The values in the table below are the distance to the site's neighbours and change in volume per atom of 9 point defects in crystals that contain indium, calculated with PBEsol+D3 using SIESTA.

```
crystal,crystal structure,defect,mean distance to neighbours (Å),change in volume (%)
GaIn3Se2S2,Pm,25% Br,2.851,0.559
InAlN2,Pna2_1,6.25% O,1.891,0.917
GaInSb2,P-4m2,12.5% Cd,2.745,-0.817
Ga3In3As5P,Pmm2,10% S,2.559,0.600
AlInCdO4,Imma,"Ga-doped, cell of 28 atoms",1.975,-1.244
Ga3InSb4,Amm2,25% Sn,2.698,-0.459
GaIn3SbAs3,Pmm2,"16.7% Te, +1% biaxial strain in the (001) plane",2.811,3.076
InCuSe2,I-42d,"Au-doped, cell of 32 atoms",2.575,1.420
In2AsN,Pmn2_1,"12.5% S, +2.4% biaxial strain in the (001) plane",2.652,-0.497
```

In this set of crystals, knowing the distance to the site's neighbours tells you little about the change in volume per atom. Of all the crystals in the table, GaIn3Se2S2 with 25% Br has the largest distance to the site's neighbours, at 2.851 Å, while InAlN2 with 6.25% O has the smallest, at 1.891 Å.